The table holds volume per atom, formation energy and density for 10 crystals that contain indium. The values come from SevenNet-l3i5+D3(BJ) calculations run in SevenNet.

```json
[
  {"crystal": "GaIn3N4 (P-43m)", "volume per atom (Å³)": 14.6, "formation energy (eV/atom)": -0.143, "density (g/cm³)": 6.670},
  {"crystal": "GaIn4P5 (I-4)", "volume per atom (Å³)": 24.4, "formation energy (eV/atom)": -0.223, "density (g/cm³)": 4.660},
  {"crystal": "Ga4InAs4P (Cm)", "volume per atom (Å³)": 23.3, "formation energy (eV/atom)": -0.298, "density (g/cm³)": 5.167},
  {"crystal": "Mg2In2O5 (C2/m)", "volume per atom (Å³)": 12.0, "formation energy (eV/atom)": -2.074, "density (g/cm³)": 5.512},
  {"crystal": "In4TeSe2S (P3m1)", "volume per atom (Å³)": 30.4, "formation energy (eV/atom)": -0.448, "density (g/cm³)": 5.296},
  {"crystal": "In2Ge2O7 (C2/m)", "volume per atom (Å³)": 13.3, "formation energy (eV/atom)": -1.692, "density (g/cm³)": 5.542},
  {"crystal": "Hf2In2O7 (C2/m)", "volume per atom (Å³)": 15.3, "formation energy (eV/atom)": -2.558, "density (g/cm³)": 6.904},
  {"crystal": "InCuP2Se6 (P-31c)", "volume per atom (Å³)": 22.4, "formation energy (eV/atom)": -0.201, "density (g/cm³)": 5.288},
  {"crystal": "GaIn2N3 (Cc)", "volume per atom (Å³)": 14.3, "formation energy (eV/atom)": -0.197, "density (g/cm³)": 6.627},
  {"crystal": "ZnIn2Te4 (I-4)", "volume per atom (Å³)": 32.9, "formation energy (eV/atom)": -0.334, "density (g/cm³)": 5.810}
]
```

Formation energy ranges from -2.558 eV/atom for Hf2In2O7 to -0.143 eV/atom for GaIn3N4. Formation energy does not follow volume per atom in any clear way across these crystals.